Crystals that contain tungsten: volume per atom, density of states near the Fermi level and Fermi velocity

LDA calculations in ABINIT 10.8.3 give the volume per atom, density of states near the Fermi level and Fermi velocity of the 8 crystals that contain tungsten listed here. The formula alone fixes the mean atomic mass, so it is not a result of the calculations.

```
crystal              volume per atom (Å³)  DOS within 0.2 eV of the Fermi level (states/eV per atom)  mean atomic mass (u)  mean Fermi velocity (×10⁵ m/s)
WP2 (I4/mmm)                       13.204                                                      0.536                 81.93                           6.961
NbWMo2 (Heusler)                   15.582                                                      0.495                117.16                           6.933
ZrWC2 (P-6m2)                      11.009                                                      0.178                 74.77                           5.090
WSi (WC type)                      14.376                                                      0.322                105.96                           5.034
WGe2 (I4/mmm)                      14.595                                                      0.280                109.70                           4.703
VWN2 (P-6m2)                        9.073                                                      0.452                 65.70                           4.625
WB (WC type)                       11.048                                                      0.835                 97.33                           4.372
VWSi (half-Heusler)                16.203                                                      0.897                 87.62                           2.928
```

At 16.203 Å³, the volume per atom of VWSi is the largest in the table. At 9.073 Å³, that of VWN2 is the smallest. Crystals with a larger volume per atom mostly have a higher mean atomic mass as well.

VWSi and WSi run against this: VWSi has the larger volume per atom (16.203 Å³ against 14.376 Å³), yet its mean atomic mass is lower (87.62 u against 105.96 u). ZrWC2 and WB have nearly the same volume per atom, 11.009 Å³ and 11.048 Å³, but clearly different mean atomic masses, 74.77 u and 97.33 u.